**Computed work function and density of states near the Fermi level for sheets that contain sulfur**

Listed here are the work function and density of states near the Fermi level of 14 sheets that contain sulfur. Each value was computed with LDA in Quantum ESPRESSO 7.5. All calculations start from structures relaxed with PBE+D3(BJ).

```
crystal,form,work function (eV),DOS within 0.2 eV of the Fermi level (states/eV per atom)
TiPS3,single layer,4.5,0.576
ReSeS,4 layers,4.5,0.652
ReWS4,2 layers,4.5,0.457
ReMoS4,2 layers,4.7,0.457
VSeS,2 layers,5.2,0.750
Ta2SiS2,2 layers,5.3,0.359
VS2,"parallel, S over a deeper S",5.8,0.689
NbSeS,4 layers,5.9,0.871
TiS2,5 layers,6.1,0.198
TaS2,"parallel, S over S",6.2,0.757
VMoS4,2 layers,6.2,0.536
NbS2,"turned 180°, S over S",6.3,0.844
TiMoS4,2 layers,6.4,0.558
HfMoS4,2 layers,6.4,0.518
```

Of these crystals, 3 contain rhenium. Their mean work function is 4.6 eV, against 5.8 eV for the others. Sorting these crystals by work function gives no clear order in density of states near the Fermi level.